## Crystals of space group Fm-3m that contain oxygen: calculated density and lattice parameter a

We calculated the density and lattice parameter a of 11 crystals of space group Fm-3m that contain oxygen with SevenNet-0 in SevenNet 0.13.0. The results are collected in the table. Unlike the other columns, the mean atomic mass requires no calculation beyond the formula.

| crystal | density (g/cm³) | mean atomic mass (u) | a (Å) |
|---|---|---|---|
| In6IrGe2O8 | 7.065 | 68 | 10.276 |
| Ba2BiSbO6 | 7.144 | 70 | 8.672 |
| ZrHfCd2O6 | 6.983 | 59 | 8.251 |
| TaInSn2O6 | 7.441 | 63 | 8.250 |
| ScPb2SbO6 | 8.200 | 68 | 8.186 |
| Ce2ZrCoO6 | 6.734 | 53 | 8.037 |
| Sr2TiTaO6 | 6.426 | 50 | 8.025 |
| SrRu2SnO6 | 6.685 | 50 | 7.944 |
| Ca2SbPO6 | 4.375 | 33 | 7.934 |
| BaCaTi2O6 | 4.917 | 37 | 7.930 |
| NbVAg2O6 | 6.268 | 46 | 7.845 |

Crystals with a larger lattice parameter a mostly have a higher mean atomic mass as well. The tendency fails for ZrHfCd2O6 and ScPb2SbO6. Although ZrHfCd2O6 has the larger lattice parameter a, 8.251 Å against 8.186 Å, its mean atomic mass of 59 u is lower than the 68 u of ScPb2SbO6. Although the lattice parameter a of Sr2TiTaO6 (8.025 Å) is close to that of Ca2SbPO6 (7.934 Å), their mean atomic mass differs clearly: 50 u against 33 u.